Maximum zone-centre phonon frequency without LO shift, minimum optical phonon frequency and band gap computed for a set of crystals of space group P-4m2

We ran PBEsol calculations in Quantum ESPRESSO on 6 crystals of space group P-4m2 and collected their maximum zone-centre phonon frequency without LO shift, minimum optical phonon frequency and band gap in the table below.

```
crystal  max. phonon at Γ, no LO shift (cm⁻¹)  min. optical phonon at Γ (cm⁻¹)  band gap (eV)
TaAlO4                                  771.3                           -58.28          3.054
TaInO4                                  672.4                           -66.98          2.719
ScAl5N6                                 829.2                           122.72          2.597
Al2CS                                   718.0                           219.58          0.315
InCuSe2                                 207.2                            49.66          0.000
In4Sb3P                                 270.3                            34.09          0.000
```

Crystals with a higher maximum zone-centre phonon frequency without LO shift tend to have a larger band gap as well, though this is a tendency and not a strict rule. Take ScAl5N6 (maximum zone-centre phonon frequency without LO shift 829.2 cm⁻¹, band gap 2.597 eV) and TaAlO4 (maximum zone-centre phonon frequency without LO shift 771.3 cm⁻¹, band gap 3.054 eV). The first has the higher maximum zone-centre phonon frequency without LO shift, but its band gap is smaller, which goes against the trend. Read the minus signs in the frequency column as imaginary frequencies. A structure that shows one is not stable in this form, however reasonable it looks otherwise.